This page collects calculated minimum direct gap and electron affinity for 14 films with (100) faces. The calculations used HSE06 in the unnamed plane-wave code. The crystal structures were relaxed beforehand with r2SCAN.

\begin{tabular}{lrrrr}
\hline
crystal & crystal structure & film & minimum direct gap (eV) & electron affinity (eV) \\
\hline
BaSrCa2Sb2O(100) & I4mm & 4.8 Å & 1.123 & 1.500 \\
RhP2(100) & P2\_1/c & 15.8 Å & 0.536 & 5.199 \\
MgGa2SiN4(100) & I-42m & 4.5 Å & 0.304 & 5.855 \\
In2AgAsSe2(100) & I-4m2 & 8.5 Å & 0.513 & 4.500 \\
ZrTiO4(100) & Pmma & 3.9 Å & 4.873 & 3.603 \\
Li2MgZrO4(100) & I-4m2 & 4.2 Å & 5.081 & 1.179 \\
KLaTiO4(100) & P4/nmm & 7.6 Å & 4.422 & 1.033 \\
In2CuAsSe2(100) & I-4m2 & 8.4 Å & 0.827 & 4.363 \\
Cu2GeTeS2(100) & Imm2 & 3.9 Å & 1.405 & 4.037 \\
Cu2SnTe3(100) & Imm2 & 4.3 Å & 1.019 & 4.062 \\
ThHfSi2O8(100) & I-4m2 & 3.4 Å & 5.308 & 2.820 \\
YSc4N5(100) & C2/m & 18.8 Å & 1.194 & 3.124 \\
CuSbS2(100) & Pnma & 12.0 Å & 1.173 & 4.690 \\
La2SbTe3(100) & P4/nmm & 8.8 Å & 0.630 & 4.289 \\
\hline
\end{tabular}

On the whole, the minimum direct gap is smaller in crystals whose electron affinity is larger. ZrTiO4(100) breaks the pattern when set beside BaSrCa2Sb2O(100). Its electron affinity is larger (3.603 eV against 1.500 eV). Its minimum direct gap, however, is larger (4.873 eV against 1.123 eV).

The largest electron affinity in the table belongs to MgGa2SiN4(100), at 5.855 eV. The smallest belongs to KLaTiO4(100), at 1.033 eV. Averaged over the 5 crystals that contain oxygen, the electron affinity is 2.027 eV. For the rest it is 4.458 eV.